For 6 crystals that contain copper, elastic constant C12, elastic constant C44 and mean nearest-neighbour distance were calculated with PBE in VASP and are given in the table.

```
crystal,C12 (GPa),C44 (GPa),mean nearest-neighbour distance (Å)
TaCu (P4/mmm),160.92,100,2.769
CuSbSO (R3m),118.28,18,2.269
AlNiCu2 (P3m1),107.70,55,2.505
Cu2S (antifluorite),88.94,31,2.417
NiCu2O3 (P4_2/mmc),81.38,14,1.928
InCu3O2 (R-3m),37.02,5,1.974
```

The largest mean nearest-neighbour distance was found for TaCu, at 2.769 Å. The smallest mean nearest-neighbour distance was that of NiCu2O3, at 1.928 Å. In most pairs of crystals, the one with the larger mean nearest-neighbour distance also had the higher elastic constant C44. Against this tendency, InCu3O2 had a larger mean nearest-neighbour distance than NiCu2O3 (1.974 Å and 1.928 Å) but a lower elastic constant C44 (5 GPa and 14 GPa).